## Calculated net spin moment per atom, formation energy, volume per atom and degree of spin polarisation near the Fermi level of crystals that contain europium

Calculations with PBEsol in VASP yielded the net spin moment per atom, formation energy, volume per atom and degree of spin polarisation near the Fermi level of 16 crystals that contain europium, which are listed below.

```
crystal    structure  net moment per atom (μB)  formation energy (eV/atom)  volume per atom (Å³)  degree of spin polarisation (%)
Eu2TeS        P4/mmm                      3.48                       -1.86                 28.23                               95
Eu3Ga          Fm-3m                      5.49                       -0.23                 27.24                               68
EuSe       rock salt                      3.47                       -2.09                 26.48                               94
Eu2AuGe      Heusler                      3.35                       -0.75                 24.18                               88
EuPdSb      P6_3/mmc                      2.17                       -0.97                 23.97                               76
EuS        rock salt                      3.45                       -2.27                 23.31                               92
EuCuSb      P6_3/mmc                      2.34                       -0.75                 23.12                               97
EuZnSi          Immm                      2.32                       -0.55                 20.53                               90
EuAu5         P6/mmm                      1.16                       -0.44                 20.28                               73
SrEuGa8         C2/m                      0.69                       -0.47                 20.08                               40
EuIrGe3         I4mm                      1.34                       -0.67                 19.25                               72
EuRh2As2      I4/mmm                      1.40                       -0.86                 17.94                               23
Eu3SO2         P-3m1                      3.45                       -2.67                 17.68                               91
SrEuTi2O6      I-42m                      0.68                       -3.31                 11.67                               87
LaEuMn2O6     P4/mmm                      1.34                       -2.62                 11.12                               81
LaEuNi2O6     P4/mmm                      0.60                       -2.11                 10.61                               75
```

The net spin moment per atom tends to be larger where the volume per atom is larger, although the trend is not strict. An exception is EuPdSb: its volume per atom (23.97 Å³) is larger than that of Eu3SO2 (17.68 Å³), yet its net spin moment per atom (2.17 μB) is smaller than that of Eu3SO2 (3.45 μB). EuAu5 and EuRh2As2 likewise do not follow the tendency. With 20.28 Å³, the volume per atom of EuAu5 is larger than the 17.94 Å³ of EuRh2As2, but its net spin moment per atom (1.16 μB) is smaller than that of EuRh2As2 (1.40 μB). The volume per atom ranges from 10.61 Å³ for LaEuNi2O6 to 28.23 Å³ for Eu2TeS. For the 4 crystals that contain oxygen, the mean volume per atom amounts to 12.77 Å³. The remaining crystals average 22.88 Å³.

Calculations of this kind do not establish whether all of these crystals can be made, and some of them exist only on paper.